Below you'll find the maximum atomic spin moment, ionisation energy, electron affinity and band gap of 8 single layers. Everything was calculated in VASP at the HSE03 level. The atomic positions and cells were relaxed with PBEsol first.

```
crystal	max. spin moment of an atom (μB)	ionisation energy (eV)	electron affinity (eV)	band gap (eV)
MnCl2	4.55	7.521	3.283	4.24
CoCl2	2.65	7.644	4.080	3.56
MgNiBr3Cl	1.59	7.346	4.145	3.20
CrSiTe3	3.35	5.156	4.173	0.98
NiSnBr4	1.60	6.059	4.231	1.83
CrSnTe3	3.37	5.025	4.317	0.71
CoNiBr4	2.62	7.047	4.323	2.72
CrPS4	2.97	6.441	4.516	1.93
```

The highest ionisation energy in the table belongs to CoCl2, at 7.644 eV, and the lowest to CrSnTe3, at 5.025 eV. In most cases, a crystal with a higher ionisation energy also has a larger band gap. One exception is CoCl2 against MnCl2: CoCl2 has the higher ionisation energy (7.644 eV versus 7.521 eV), but its band gap is smaller, 3.56 eV versus 4.24 eV. Of the crystals listed, 3 contain chromium. Their ionisation energy averages 5.541 eV, against 7.123 eV for the remaining ones.